The table below lists the volume per atom and density of 13 crystals that contain iridium. All values were calculated with PBE in VASP.

```
crystal,structure,volume per atom (Å³),density (g/cm³)
Pt2Ir,CdI2 type,15.2,21.2
TaAu3PtIr2,P4mm,17.9,17.9
CoIr,WC type,13.0,16.0
Ta4IrGe,P6/mmm,17.4,15.8
IrRu2,P6_3/mmc,14.1,15.5
IrRu2,P6/mmm,15.4,14.2
IrAs,CsCl type,15.6,14.2
CdIr,P6/mmm,20.0,12.6
Co2Ir,antifluorite,14.9,11.5
MgIr2H2,I4/mmm,12.2,11.1
Pt2IrSi4,P-6m2,16.9,9.8
IrB3,P6_3/mmc,9.9,9.5
Ga3Ir2,P6/mmm,23.8,8.3
```

If we compare the density with the volume per atom, no clear pattern appears. Knowing one of them here does not tell us much about the other. To find the density, we divide the mean atomic mass by the volume per atom. If the mass is given in u and the volume in Å³, we then multiply by 1.6605 to obtain g/cm³. On average, the density is 16.3 g/cm³ for the 3 crystals that contain platinum and 12.9 g/cm³ for all the others.